**Results for films that contain molybdenum: density of states near the Fermi level and work function**

The following 16 films that contain molybdenum were calculated with PBEsol in GPAW, and the table gives their density of states near the Fermi level and work function.

\begin{tabular}{lrrrr}
\hline
crystal & crystal structure & film & DOS within 0.2 eV of the Fermi level (states/eV per atom) & work function (eV) \\
\hline
VCo2MoSi2(100) & Pmn2\_1 & 3.5 Å & 1.214 & 4.74 \\
Ta6Mo(001) & C2/m & 7.2 Å & 1.067 & 3.83 \\
NbMo3(0001) & R-3m & 3.7 Å & 0.976 & 3.90 \\
WMo3(010) & Immm & 6.7 Å & 0.976 & 4.79 \\
Ni4WMo(100) & C2/m & 11.4 Å & 0.960 & 5.24 \\
FeMo2(11-20) & CdI2 type & 8.7 Å & 0.932 & 4.77 \\
WMo6(110) & C2/m & 8.6 Å & 0.931 & 4.43 \\
CoW2Mo2(100) & – & 13 Å, Co at the surface & 0.844 & 4.95 \\
Co2NiMo2Si4(11-20) & P3m1 & 3.7 Å & 0.796 & 4.63 \\
Ir3Mo(111) & Cu3Au type & 11.1 Å & 0.695 & 5.44 \\
W2Mo3Si10(100) & – & 8 Å, W at the surface & 0.576 & 5.04 \\
Al5Mo(10-10) & P6\_322 & 8.5 Å & 0.536 & 4.15 \\
WMoN2(11-20) & P-6m2 & 5.7 Å & 0.402 & 4.48 \\
Co2MoB4(001) & – & 12 Å, Co at the surface & 0.401 & 5.13 \\
NaMoO2(11-20) & R-3m & 7.1 Å & 0.239 & 2.49 \\
MoSiO4(100) & Cmmm & 9.5 Å & 0.213 & 5.95 \\
\hline
\end{tabular}

Within this set, the work function does not follow the density of states near the Fermi level in any evident way. Of the crystals listed, MoSiO4(100) has the largest work function, at 5.95 eV, and NaMoO2(11-20) the smallest, at 2.49 eV.